# The maximum atomic spin moment and maximum gap near the Fermi level of molybdenum-doped crystals

For 10 molybdenum-doped crystals, the maximum atomic spin moment and maximum gap near the Fermi level come from calculations with HSE06 in VASP. The table collects them. The crystal structures were relaxed beforehand with another method, r2SCAN.

| crystal | crystal structure | defect | max. spin moment of an atom (μB) | max. gap near the Fermi level (eV) |
|---|---|---|---|---|
| NbAsO5 | P4/nmm | Mo-doped, cell of 28 atoms | 0.599 | 3.146 |
| HfO2 | P2_1/c | Mo-doped, cell of 24 atoms | 1.692 | 3.135 |
| ScTaO4 | P2/c | Mo-doped, cell of 24 atoms | 0.826 | 2.239 |
| SrTiO3 | I4/mcm | Mo-doped, cell of 40 atoms | 1.465 | 1.930 |
| LaTaO4 | P2_1/c | Mo-doped, cell of 24 atoms | 0.817 | 1.914 |
| Mn3WO6 | R-3 | Mo-doped, cell of 40 atoms | 4.555 | 1.778 |
| Cu2ZnSnS4 | I-4 | Mo-doped, cell of 40 atoms | 1.608 | 1.507 |
| GaP | zinc blende | Mo-doped, cell of 32 atoms | 0.857 | 0.827 |
| Cu3PSe4 | I-42m | Mo-doped, cell of 40 atoms | 1.015 | 0.742 |
| InCuSe2 | I-42d | Mo-doped, cell of 32 atoms | 0.855 | 0.390 |

Of all crystals in the table, Mo-doped NbAsO5 has the largest maximum gap near the Fermi level and Mo-doped InCuSe2 the smallest. No clear link between the maximum atomic spin moment and the maximum gap near the Fermi level appears in these results. The 6 crystals that contain oxygen have a mean maximum gap near the Fermi level of 2.357 eV. The others have a mean of 0.866 eV.